Calculated with optB88-vdW in CP2K 2026.2, the effective electron mass and band gap of 6 crystals of four elements are collected in the table below. Relaxation of the crystal structures had been carried out with r2SCAN beforehand. Mean atomic mass in the table comes from the chemical formula, not from the calculations.

| crystal | structure | mean atomic mass (u) | electron mass (mₑ) | band gap (eV) |
|---|---|---|---|---|
| ZnPb2Te2Se | P3m1 | 135.66 | 0.194 | 0.430 |
| Cs2Sn2Br3Cl3 | Pmm2 | 84.93 | 0.236 | 1.003 |
| Cs2Cd2Br3Cl3 | Pmm2 | 83.67 | 0.190 | 1.040 |
| SrCaAsI | Pmm2 | 82.38 | 0.268 | 0.603 |
| MgHfIn2O6 | P-3m1 | 52.84 | 0.311 | 1.557 |
| BaSrZr2O6 | P4/mmm | 50.34 | 0.481 | 3.231 |

By and large, band gap decreases as mean atomic mass increases across these crystals. Against the tendency, Cs2Sn2Br3Cl3 shows a higher mean atomic mass than SrCaAsI (84.93 u vs. 82.38 u), while its band gap is larger (1.003 eV vs. 0.603 eV). At the top of the band gap range sits BaSrZr2O6 with 3.231 eV. At the bottom is ZnPb2Te2Se with 0.430 eV.